The band gap and mean nearest-neighbour distance below were calculated for 16 crystals that contain sodium with PBEsol, using the unnamed code. The mean atomic mass is not a calculated result but follows from the formula.

```
crystal        structure  band gap (eV)  mean atomic mass (u)  mean nearest-neighbour distance (Å)
NaTlPb2I6         P4/mmm           1.27                140.32                                3.341
Na2CeYSe4           C2/m           0.00                 73.86                                2.900
NaCdSi            P4/nmm           0.00                 54.49                                2.843
NaAgSe            P4/nmm           0.00                 69.94                                2.826
Na2Ag2Sb4Se7S         Cm           0.00                 83.35                                2.804
Na3AgSb4Se7S          Cm           0.21                 78.05                                2.802
K4Na2MnCl8        I4/mmm           2.43                 36.06                                2.784
NaYS2               R-3m           2.14                 44.00                                2.766
NaLiSe2            P-3m1           0.26                 46.97                                2.653
NaCd4P3             R-3m           0.00                 70.69                                2.637
NaBiO2              R-3m           0.91                 65.99                                2.440
NaAlS2             I-42d           3.51                 28.52                                2.386
NaLi2Sc3N3Cl3         Cm           3.48                 26.68                                2.281
NaLiBi2O6            R32           0.58                 54.39                                2.081
K2NaAlF6           Fm-3m           7.03                 24.22                                2.073
K3NaTe2O8          P-3m1           2.57                 37.39                                2.037
```

In most cases, a crystal with a larger mean nearest-neighbour distance also has a higher mean atomic mass. Compare K4Na2MnCl8 and NaBiO2: the mean nearest-neighbour distance of K4Na2MnCl8 is larger (2.784 Å against 2.440 Å), but its mean atomic mass is lower (36.06 u against 65.99 u).

Of all entries, NaTlPb2I6 has the largest mean nearest-neighbour distance (3.341 Å) and K3NaTe2O8 the smallest mean nearest-neighbour distance (2.037 Å). With 2.804 Å and 2.784 Å, Na2Ag2Sb4Se7S and K4Na2MnCl8 are close in mean nearest-neighbour distance, while their mean atomic mass is clearly apart (83.35 u and 36.06 u).